For 10 point defects in crystals that contain silicon, the table gives the outward shift of the neighbours, maximum shift of a host atom and defect formation energy as calculated with PET-MAD-S 1.6 in UPET.

\begin{tabular}{lrrrrr}
\hline
crystal & crystal structure & defect & mean outward shift of neighbours (Å) & max. shift of a host atom (Å) & defect formation energy (eV) \\
\hline
SiGeSn2 & P-4m2 & Si vacancy, cell of 31 atoms & -0.36 & 0.380 & 1.52 \\
Si5Ge2C3 & P3m1 & C vacancy (site 2 of 3), cell of 29 atoms & -0.26 & 1.407 & -0.78 \\
Si3Sn & R3m & Si-on-Sn antisite, cell of 28 atoms & -0.18 & 0.187 & 0.08 \\
SiC & P6\_3mc & C-on-Si antisite (site 2 of 2), cell of 32 atoms & -0.17 & 0.202 & 4.64 \\
Si3GeSn & R3m & Si vacancy (site 5 of 6), cell of 29 atoms & -0.14 & 0.443 & 3.62 \\
Si3Ge5 & P-43m & Si-on-Ge antisite (next to 4 Ge), cell of 32 atoms & -0.04 & 0.044 & 0.01 \\
Ti2SiGe & Pmmm & Si vacancy, cell of 31 atoms & -0.03 & 0.177 & 1.34 \\
PdPtSi2 & Pmn2\_1 & Si vacancy (site 2 of 2), +1.6\% biaxial strain in the (001) plane, cell of 31 atoms & 0.04 & 0.140 & 1.06 \\
Si7GeSn2 & Imm2 & Ge-on-Si antisite (site 4 of 7), cell of 30 atoms & 0.04 & 0.044 & -0.04 \\
Si7Ge & R3 & Ge-on-Si antisite (site 1 of 3), cell of 32 atoms & 0.04 & 0.056 & -1.58 \\
\hline
\end{tabular}

As a tendency, a smaller outward shift of the neighbours is found together with a larger maximum shift of a host atom. The Si vacancy in PdPtSi2 runs against this tendency: its maximum shift of a host atom is larger than that of the Si-on-Ge antisite in Si3Ge5 (0.140 Å vs. 0.044 Å), but its outward shift of the neighbours is larger (0.04 Å vs. -0.04 Å). The same holds for the Si vacancy in Si3GeSn and the Si-on-Sn antisite in Si3Sn: although the maximum shift of a host atom of the Si vacancy in Si3GeSn (0.443 Å) is larger than that of the Si-on-Sn antisite in Si3Sn (0.187 Å), the outward shift of the neighbours of the Si vacancy in Si3GeSn (-0.14 Å) is larger than that of the Si-on-Sn antisite in Si3Sn (-0.18 Å). All defects are neutral. Their energies are given for exchange of atoms with the pure elements.